For 9 films that contain potassium, we calculated the minimum direct gap and ionisation energy with PBE+D3(BJ), using VASP. The results are collected in the table. The crystal structures were relaxed beforehand with PBEsol, a different method from the one used for these calculations.

```
crystal,crystal structure,film,minimum direct gap (eV),ionisation energy (eV)
KC(100),Immm,4.7 Å,2.7,3.592
K2Be2AsP(11-20),P-6m2,7.6 Å,1.6,3.718
KAgSiO3(001),C2/c,10.0 Å,2.4,3.902
KNaLi2Te2(110),Pmma,9.3 Å,2.1,4.248
KHS(110),P2_1/m,9.5 Å,3.2,4.601
KF(110),rock salt,7.5 Å,4.7,5.607
CsKBr2(11-20),P-3m1,4.7 Å,4.4,6.134
KCl(001),rock salt,15.6 Å,5.1,6.223
KClO4(001),Pnma,7.3 Å,5.6,7.523
```

Of all crystals in the table, KClO4(001) has the highest ionisation energy (7.523 eV), and KC(100) has the lowest ionisation energy (3.592 eV). If you compare the ionisation energy and the minimum direct gap column, you will see that a higher ionisation energy mostly goes with a larger minimum direct gap. One exception is KNaLi2Te2(110), whose ionisation energy of 4.248 eV is higher than the 3.592 eV of KC(100), whilst its minimum direct gap, 2.1 eV, is smaller than 2.7 eV.